Results for films that contain oxygen: ionisation energy, band gap and electron affinity

For 13 films that contain oxygen, the ionisation energy, band gap and electron affinity were calculated with r2SCAN+rVV10 using VASP 6.6.1, and the results are collected in the table below. The crystal structures were relaxed beforehand with PBEsol.

| crystal | crystal structure | film | ionisation energy (eV) | band gap (eV) | electron affinity (eV) |
|---|---|---|---|---|---|
| LuNbO4(001) | P2/c | 10.4 Å | 7.59 | 3.775 | 3.82 |
| Ta2O5(010) | Cmmm | 19.5 Å | 5.88 | 1.319 | 4.56 |
| TiO2(10-11) | P3_221 | 3.9 Å | 7.78 | 3.047 | 4.73 |
| BaLaScHfO6(001) | – | 9 Å, Sc at the surface | 6.10 | 4.093 | 2.00 |
| TiGe2O6(001) | C2 | 11.6 Å | 8.73 | 4.081 | 4.65 |
| HfSO(001) | P2_13 | 11.3 Å | 5.29 | 2.476 | 2.82 |
| Al2CO(11-20) | P-6m2 | 8.6 Å | 5.33 | 2.662 | 2.66 |
| ScPO4(110) | I4_1/amd | 7.0 Å | 8.19 | 4.720 | 3.46 |
| HfTiO4(100) | I-4m2 | 7.8 Å | 7.15 | 3.434 | 3.71 |
| BaLaYHfO6(001) | – | 9 Å, Y at the surface | 5.00 | 3.740 | 1.26 |
| Al2Ge2O7(001) | C2/c | 4.6 Å | 6.96 | 3.928 | 3.03 |
| SiGeO4(010) | Cmmm | 15.3 Å | 8.04 | 2.686 | 5.35 |
| MgO(110) | rock salt | 4.5 Å | 4.64 | 1.793 | 2.85 |

Crystals with a higher ionisation energy generally have a larger electron affinity as well, although the trend is not without exceptions. The tendency does not hold for BaLaScHfO6(001) and MgO(110). The ionisation energy is 6.10 eV for BaLaScHfO6(001) and 4.64 eV for MgO(110), while the electron affinity is 2.00 eV and 2.85 eV respectively, so the electron affinity of BaLaScHfO6(001) is smaller.

ScPO4(110) and Ta2O5(010) provide a further counter-example. The ionisation energy is higher for ScPO4(110) than for Ta2O5(010), at 8.19 eV and 5.88 eV respectively, whereas the electron affinity of ScPO4(110) (3.46 eV) is smaller than that of Ta2O5(010) (4.56 eV). The mean ionisation energy is 7.91 eV among the 3 crystals that contain germanium and 6.29 eV among the rest.